Each of the 14 films that contain silicon in the table has been treated with LDA in VASP, and the density of states near the Fermi level and work function given there are the results of these calculations. The crystal structures had been relaxed beforehand with r2SCAN.

| crystal | crystal structure | film | DOS within 0.2 eV of the Fermi level (states/eV per atom) | work function (eV) |
|---|---|---|---|---|
| Zr3Si(110) | P4_2/n | 7.7 Å | 1.10 | 3.7 |
| Ti2NiIrSi2(100) | Pmn2_1 | 3.7 Å | 1.05 | 4.8 |
| Hf3Si2(100) | P4/mbm | 10.5 Å | 0.91 | 4.1 |
| HfTa2Si6(001) | C222 | 6.6 Å | 0.88 | 4.4 |
| ThPt2Si2(100) | P4/nmm | 4.3 Å | 0.74 | 4.5 |
| NbSi2(0001) | P6_222 | 13.1 Å | 0.67 | 4.3 |
| LaNiSi2(001) | Cmcm | 8.2 Å | 0.63 | 4.0 |
| MoSiGe(010) | Fdd2 | 8.8 Å | 0.62 | 4.6 |
| NiSi(010) | Pmmn | 4.9 Å | 0.54 | 4.9 |
| TiNiSiGe(100) | Pmn2_1 | 7.7 Å | 0.53 | 4.5 |
| TiTaSi2Ge2(100) | C2 | 8.5 Å | 0.52 | 4.5 |
| TiSi2(110) | Fddd | 6.2 Å | 0.50 | 5.0 |
| IrSi2(111) | fluorite | 13.1 Å | 0.47 | 5.1 |
| NiSi2(311) | fluorite | 19.5 Å | 0.27 | 5.1 |

Where the density of states near the Fermi level is higher, the work function is usually smaller. Counter to this trend, the density of states near the Fermi level of Ti2NiIrSi2(100) (1.05 states/eV per atom) is higher than that of LaNiSi2(001) (0.63 states/eV per atom), and yet the work function of Ti2NiIrSi2(100) (4.8 eV) is larger than that of LaNiSi2(001) (4.0 eV).